The lattice parameter a, Poisson's ratio and elastic constant C44 given here for 12 crystals with the cubic perovskite structure were obtained by calculation, using PET-MAD-S 1.6 as implemented in UPET.

\begin{tabular}{lrrr}
\hline
crystal & a (Å) & Poisson's ratio & C44 (GPa) \\
\hline
LiSrH3 & 3.80 & 0.05 & 52 \\
CaTiO3 & 3.85 & 0.25 & 104 \\
SrTiO3 & 3.91 & 0.23 & 114 \\
CaMoO3 & 3.93 & 0.36 & 37 \\
PbTiO3 & 3.93 & 0.27 & 102 \\
BaTiO3 & 3.99 & 0.22 & 126 \\
SrSnO3 & 4.06 & 0.24 & 91 \\
BaNbO3 & 4.10 & 0.27 & 82 \\
CsMgF3 & 4.19 & 0.26 & 54 \\
KPtF3 & 4.32 & 0.43 & 6 \\
KTaS3 & 4.84 & 0.28 & 35 \\
CsCdCl3 & 5.25 & 0.29 & 15 \\
\hline
\end{tabular}

Of all crystals in the table, KPtF3 has the highest Poisson's ratio (0.43) and LiSrH3 the lowest (0.05). As a general tendency, the elastic constant C44 is lower where the Poisson's ratio is higher. Compare CaTiO3 with LiSrH3. Although CaTiO3 has the higher Poisson's ratio (0.25, against 0.05 for LiSrH3), its elastic constant C44 of 104 GPa is higher than the 52 GPa of LiSrH3.